## Calculated band gap and effective hole mass of crystals of three elements

Values of band gap and effective hole mass are given for 14 crystals of three elements. All were calculated with LDA in FLEUR. All structures had been relaxed with rev-vdW-DF2 before these calculations.

| crystal | structure | band gap (eV) | hole mass (mₑ) |
|---|---|---|---|
| MnBi2S4 | R-3m | 0.6 | 0.465 |
| Zn2PbTe3 | P3m1 | 0.7 | 0.406 |
| GeSnSe2 | P2_1/m | 0.5 | 0.240 |
| HfPtS4 | P2/m | 0.6 | 0.574 |
| Ge3SnS4 | Pm | 0.9 | 0.431 |
| MoTeSe | P6_3mc | 0.6 | 1.170 |
| InPO3 | R3m | 0.8 | 0.919 |
| ZrSnCl6 | P-31m | 2.3 | 0.721 |
| SrSnS3 | R3m | 0.3 | 1.189 |
| MgSn3O4 | P4mm | 1.2 | 1.028 |
| Pb2SeS | Amm2 | 0.6 | 0.211 |
| HfPtSe4 | P2_1/m | 0.4 | 0.582 |
| SnPbI4 | P2/m | 1.8 | 0.776 |
| BAsN2 | R3m | 1.4 | 1.436 |

Between band gap and effective hole mass there is no evident correlation here.

With LDA, calculated band gaps tend to be smaller than the measured values.